Calculated distance to the site's neighbours, maximum gap near the Fermi level and change in volume per atom of point defects in crystals that contain potassium

Given below: distance to the site's neighbours, maximum gap near the Fermi level and change in volume per atom of 12 point defects in crystals that contain potassium. All values were calculated with PBE, using the unnamed plane-wave code.

```
crystal    crystal structure                                                                defect  mean distance to neighbours (Å)  max. gap near the Fermi level (eV)  change in volume (%)
KNbO3                   P4mm                                             N-doped, cell of 40 atoms                            1.895                                 1.2                   0.1
K2TaNbO6              P4/mmm                                            Ru-doped, cell of 40 atoms                            1.987                                 0.9                  -0.9
KZnF3       cubic perovskite                                            Cd-doped, cell of 40 atoms                            2.213                                 3.6                   2.8
K2PdBr4               P4/mmm                                            Se-doped, cell of 28 atoms                            2.366                                 0.5                   0.1
KAlF4                  I-4m2                                            Sr-doped, cell of 48 atoms                            2.639                                 6.3                   2.5
KYS2                    R-3m                                            Cl-doped, cell of 52 atoms                            2.952                                 2.4                  -0.2
KIn2AgS4                 I-4                                                                25% Cl                            2.960                                 0.2                  -5.1
KCl                rock salt                                             S-doped, cell of 32 atoms                            3.237                                 3.9                   0.5
KBiTe2                  R-3m  As-doped, −0.8% biaxial strain in the (0001) plane, cell of 28 atoms                            3.242                                 1.0                  -0.2
KSbSe2                  P2/c                                            Br-doped, cell of 32 atoms                            3.259                                 0.8                  -0.7
KBa2AsBr2              P-6m2                                            Sr-doped, cell of 24 atoms                            3.380                                 1.1                  -1.3
KSn2Cl5               I4/mcm                                            Cs-doped, cell of 32 atoms                            3.626                                 3.0                   3.2
```

The maximum gap near the Fermi level is largest for Sr-doped KAlF4 (6.3 eV) and smallest for KIn2AgS4 with 25% Cl (0.2 eV). Crystals with a larger maximum gap near the Fermi level mostly have a larger change in volume per atom as well. Counterexample: Sr-doped KBa2AsBr2 and Se-doped K2PdBr4. Maximum gap near the Fermi level: 1.1 eV and 0.5 eV. Change in volume per atom: -1.3 % and 0.1 %. So Sr-doped KBa2AsBr2 has the larger maximum gap near the Fermi level and yet the smaller change in volume per atom.